The table below lists Fermi velocity and density of states near the Fermi level for 14 crystals of three elements, calculated with TPSS in VASP 6.6.1. Before these calculations, all crystal structures were relaxed with PBE. The mean atomic mass is not a calculated result. It follows directly from the formula.

```
crystal            mean Fermi velocity (×10⁵ m/s)  mean atomic mass (u)  DOS within 0.2 eV of the Fermi level (states/eV per atom)
HfTaC2 (R-3m)                                 7.5                 95.87                                                       0.28
LiSiGe (R3m)                                  7.6                 35.88                                                       0.28
MnCo2Si (Heusler)                             5.1                 50.22                                                       0.31
Al2RhRu (P4/mmm)                              5.4                 64.49                                                       0.42
TaWN2 (P-6m2)                                 5.5                 98.20                                                       0.42
MgCuO2 (P-6m2)                                2.9                 29.96                                                       0.46
Ta2SiN (P4/mmm)                               6.4                101.00                                                       0.52
LiMnO2 (R3m)                                  1.5                 23.47                                                       0.61
W2SiN (P4/mmm)                                4.2                102.44                                                       0.78
TaRuN2 (P-6m2)                                2.5                 77.51                                                       0.96
TaAl2Cu (I4/mmm)                              2.8                 74.61                                                       1.08
VNi2Sn (Heusler)                              2.0                 71.76                                                       1.14
CoNiPd2 (Cm)                                  2.6                 82.62                                                       1.19
Co2RhRu (Cm)                                  2.7                 80.46                                                       1.27
```

Density of states near the Fermi level and Fermi velocity run against each other here: a higher density of states near the Fermi level mostly comes with a lower Fermi velocity. Co2RhRu goes against this: its density of states near the Fermi level is higher than that of LiMnO2 (1.27 states/eV per atom against 0.61 states/eV per atom), yet its Fermi velocity is higher (2.7 ×10⁵ m/s against 1.5 ×10⁵ m/s). Another case of this kind concerns Ta2SiN and MnCo2Si. Of the two, Ta2SiN has the higher density of states near the Fermi level, 0.52 states/eV per atom as opposed to 0.31 states/eV per atom, whereas its Fermi velocity is higher: 6.4 ×10⁵ m/s against 5.1 ×10⁵ m/s for MnCo2Si.